Maximum gap near the Fermi level, substitution energy, distance to the site's neighbours and change in volume per atom for a set of point defects in crystals that contain scandium

Calculated values of maximum gap near the Fermi level, substitution energy, distance to the site's neighbours and change in volume per atom are reported here for 8 point defects in crystals that contain scandium. All calculations used r2SCAN+D3(BJ)-ATM as implemented in the unnamed code.

| crystal | crystal structure | defect | max. gap near the Fermi level (eV) | substitution energy (eV) | mean distance to neighbours (Å) | change in volume (%) |
|---|---|---|---|---|---|---|
| ScZnInO4 | R3m | Al-doped, cell of 28 atoms | 2.425 | -2.247 | 2.0145 | -3.0 |
| ScSbO4 | I-4 | Lu-doped, cell of 48 atoms | 4.248 | 0.025 | 2.0631 | 1.5 |
| Sc4C3 | I-43d | As-doped, cell of 28 atoms | 0.430 | 0.079 | 2.5133 | 4.7 |
| Sc2Ge2O7 | C2/m | Sn-doped, cell of 33 atoms | 4.720 | 1.050 | 1.9384 | 1.8 |
| ScPtSb | half-Heusler | Hf-doped, cell of 48 atoms | 0.788 | 1.587 | 2.6934 | 0.1 |
| Sc4In3N7 | C2/m | Cd-doped, cell of 28 atoms | 1.679 | 1.931 | 2.3768 | 0.4 |
| ScTaO4 | P2/c | Re-doped, cell of 24 atoms | 2.088 | 5.949 | 1.9730 | -0.2 |
| ScVO4 | I4_1/a | Bi-doped, cell of 24 atoms | 2.310 | 6.582 | 1.9967 | 4.0 |

Crystals with a larger maximum gap near the Fermi level tend to have a smaller distance to the site's neighbours. The tendency does not hold for Lu-doped ScSbO4 compared with Re-doped ScTaO4. With maximum gap near the Fermi level values of 4.248 eV and 2.088 eV, their distances to the site's neighbours are 2.0631 Å and 1.9730 Å, so the distance to the site's neighbours of Lu-doped ScSbO4 is larger. Mean distance to the site's neighbours: 1.9971 Å for the 5 crystals that contain oxygen, 2.5278 Å for the remaining ones. Hf-doped ScPtSb has the largest distance to the site's neighbours, at 2.6934 Å. Sn-doped Sc2Ge2O7 has the smallest, at 1.9384 Å.

The defects are neutral, and their energies refer to atoms exchanged with the pure elements.